## Band gap and surface energy of films that contain antimony

Listed below are 13 films that contain antimony together with their band gap and surface energy, as obtained from calculations with PBE in the unnamed plane-wave code.

```json
[
  {"crystal": "Ca3Al2GaSb(100)", "crystal structure": "Imm2", "film": "10.8 Å", "band gap (eV)": 0.000, "surface energy (J/m²)": 0.7},
  {"crystal": "KSbSe2(001)", "crystal structure": "P2/c", "film": "18.8 Å", "band gap (eV)": 1.196, "surface energy (J/m²)": 0.1},
  {"crystal": "Al3In2Sb5(11-20)", "crystal structure": "R3m", "film": "6.8 Å", "band gap (eV)": 0.210, "surface energy (J/m²)": 0.5},
  {"crystal": "AlInSbAs(11-20)", "crystal structure": "P3m1", "film": "8.6 Å", "band gap (eV)": 1.085, "surface energy (J/m²)": 0.4},
  {"crystal": "ScSb3Te2Se(11-20)", "crystal structure": "R3m", "film": "6.2 Å", "band gap (eV)": 0.000, "surface energy (J/m²)": 0.1},
  {"crystal": "GaSb(110)", "crystal structure": "zinc blende", "film": "8.8 Å", "band gap (eV)": 0.516, "surface energy (J/m²)": 0.4},
  {"crystal": "Cu2Sb(001)", "crystal structure": "P4/nmm", "film": "12.3 Å", "band gap (eV)": 0.000, "surface energy (J/m²)": 0.5},
  {"crystal": "In2Ni3Sb2(010)", "crystal structure": "Cm", "film": "6.1 Å", "band gap (eV)": 0.000, "surface energy (J/m²)": 0.9},
  {"crystal": "KSbO3(11-20)", "crystal structure": "R-3", "film": "11.0 Å", "band gap (eV)": 2.315, "surface energy (J/m²)": 0.5},
  {"crystal": "InB3Sb2P2(11-20)", "crystal structure": "R3m", "film": "5.6 Å", "band gap (eV)": 0.000, "surface energy (J/m²)": 0.7},
  {"crystal": "Al4BiSbAs2(11-20)", "crystal structure": "R3m", "film": "8.5 Å", "band gap (eV)": 0.787, "surface energy (J/m²)": 0.5},
  {"crystal": "Cu3SbSe4(100)", "crystal structure": "I-42m", "film": "14.3 Å", "band gap (eV)": 0.000, "surface energy (J/m²)": 0.5},
  {"crystal": "CaSb2O6(11-20)", "crystal structure": "P-31m", "film": "5.3 Å", "band gap (eV)": 2.127, "surface energy (J/m²)": 1.0}
]
```

Within this set, the surface energy shows no evident dependence on the band gap.